Calculations with MACE-MPA-0 in MACE 0.3.16 were carried out for 10 crystals with the fluorite structure. The resulting volume per atom, minimum optical phonon frequency and elastic constant C11 are summarized in the table.

```
crystal  volume per atom (Å³)  min. optical phonon at Γ (cm⁻¹)  C11 (GPa)
ZrSe2                   23.83                            130.4        106
BaF2                    20.85                            162.9         86
RuSi2                   15.28                            217.4        122
ZrO2                    11.44                            180.3        509
NbH2                     7.86                           1095.1        302
PtSn2                   23.52                            108.9        132
NiCu2                   14.08                            160.9        107
ZrS2                    20.48                            167.7        163
SnO2                    11.03                            319.9        535
VH2                      6.23                           1162.7        302
```

Values of the volume per atom range from 6.23 Å³ for VH2 to 23.83 Å³ for ZrSe2. Crystals with a higher minimum optical phonon frequency tend to have a smaller volume per atom. An exception to this tendency is provided by ZrS2 and NiCu2: ZrS2 has the higher minimum optical phonon frequency of the two (167.7 cm⁻¹ against 160.9 cm⁻¹), yet its volume per atom (20.48 Å³) is larger than that of NiCu2 (14.08 Å³).